## Density, lattice parameter a and minimum direct gap across a set of crystals of space group R-3m that contain oxygen

Using SIESTA 5.4.2 with PBE+U, the density, lattice parameter a and minimum direct gap were calculated for 9 crystals of space group R-3m that contain oxygen, and the results are collected in the table below. The mean atomic mass is included for comparison. It is found from the formula rather than from the calculations.

```
crystal    density (g/cm³)  mean atomic mass (u)   a (Å)  minimum direct gap (eV)
LiCoO2                4.92                    24  2.8409                     2.58
CoAgO2                7.70                    50  2.8840                     1.38
NaCoO2                4.87                    28  2.9223                     2.50
CuScO2                4.45                    35  3.2386                     2.65
YCuO2                 4.85                    46  3.5504                     3.10
LaCuO2                5.22                    59  3.8643                     3.13
CuPb2BrO2             7.04                    98  3.9823                     2.06
Sr2CuBrO2             4.28                    58  4.0378                     3.15
Ba2CuBrO2             4.73                    75  4.2900                     3.01
```

The largest minimum direct gap is found for Sr2CuBrO2 and the smallest for CoAgO2, with values of 3.15 eV and 1.38 eV. In most cases, a crystal with a larger minimum direct gap has a lower density. An exception is LaCuO2: its minimum direct gap is larger than that of CuScO2 (3.13 eV against 2.65 eV), yet its density is higher (5.22 g/cm³ against 4.45 g/cm³).